Using HSEsol in the unnamed code, I worked out the mean nearest-neighbour distance and density for 6 crystals that contain strontium, and these calculated values make up the table below. The column for mean atomic mass follows from the formula alone and did not need any calculation.

| crystal | mean nearest-neighbour distance (Å) | density (g/cm³) | mean atomic mass (u) |
|---|---|---|---|
| SrNiCl6 (R-3m) | 2.29 | 3.080 | 44.9 |
| SrNiBr6 (R-3m) | 2.45 | 4.396 | 78.2 |
| SrNiF6 (R-3m) | 1.86 | 4.570 | 32.5 |
| SrTiO3 (cubic perovskite) | 2.09 | 5.279 | 36.7 |
| Sr2ScRuO6 (Fm-3m) | 2.10 | 5.624 | 41.7 |
| Sr2TiRuO6 (Fm-3m) | 2.09 | 6.026 | 42.0 |

The mean nearest-neighbour distance ranges from 1.86 Å for SrNiF6 up to 2.45 Å for SrNiBr6. In most cases a higher mean atomic mass goes with a larger mean nearest-neighbour distance. Sr2TiRuO6 and Sr2ScRuO6 are a case where the tendency fails, since Sr2TiRuO6 has the higher mean atomic mass (42.0 u compared with 41.7 u) but a mean nearest-neighbour distance that is smaller (2.09 Å compared with 2.10 Å).